Table of mean nearest-neighbour distance, maximum zone-centre phonon frequency without LO shift and minimum optical phonon frequency for crystals of two elements

For 17 crystals of two elements, the table gives the mean nearest-neighbour distance, maximum zone-centre phonon frequency without LO shift and minimum optical phonon frequency as we calculate them with MACE-MPA-0, using MACE.

| crystal | structure | mean nearest-neighbour distance (Å) | max. phonon at Γ, no LO shift (cm⁻¹) | min. optical phonon at Γ (cm⁻¹) |
|---|---|---|---|---|
| GeO2 | P3_121 | 1.76 | 851 | 104 |
| V2N | rutile | 1.96 | 605 | 32 |
| ZnO | R3m | 2.00 | 509 | 57 |
| Ni2O3 | R-3c | 1.94 | 482 | 155 |
| RuP2 | Pnnm | 2.28 | 419 | 152 |
| SiGe | Cm | 2.39 | 401 | 100 |
| BaSi2 | CdI2 type | 2.75 | 346 | 132 |
| Fe4Ni | C2/m | 2.48 | 248 | 112 |
| Nb3Mo4 | C2/m | 2.75 | 242 | 124 |
| Co2Ir | C2/m | 2.55 | 235 | 99 |
| Ti3Cu | Cu3Au type | 2.80 | 226 | 128 |
| TaMo2 | CdI2 type | 2.75 | 219 | 151 |
| Pt2Ru3 | P-3m1 | 2.56 | 212 | -55 |
| Pd5Pt3 | Cmm2 | 2.78 | 209 | 82 |
| NiRu7 | Im-3m | 2.63 | 200 | -221 |
| HgTe | P3_221 | 2.75 | 166 | 24 |
| MoSn2 | I4/mmm | 2.91 | 136 | 82 |

The maximum zone-centre phonon frequency without LO shift ranges from 136 cm⁻¹ for MoSn2 to 851 cm⁻¹ for GeO2. We see maximum zone-centre phonon frequency without LO shift and mean nearest-neighbour distance move in opposite directions in most rows: a crystal with a higher maximum zone-centre phonon frequency without LO shift usually has a smaller mean nearest-neighbour distance. Ti3Cu and NiRu7 go against this tendency. The maximum zone-centre phonon frequency without LO shift of Ti3Cu is higher (226 cm⁻¹ against 200 cm⁻¹), yet its mean nearest-neighbour distance is larger (2.80 Å against 2.63 Å). The comparison of BaSi2 with Pt2Ru3 gives a further exception. Although BaSi2 has the higher maximum zone-centre phonon frequency without LO shift, with 346 cm⁻¹ against 212 cm⁻¹, its mean nearest-neighbour distance (2.75 Å) is larger than the value for Pt2Ru3 (2.56 Å). Averaged over the 3 crystals that contain oxygen, the maximum zone-centre phonon frequency without LO shift is 614 cm⁻¹, against 276 cm⁻¹ for the remaining crystals.

We list imaginary phonon frequencies as negative numbers in the table. Where one appears, the structure is not stable in this form.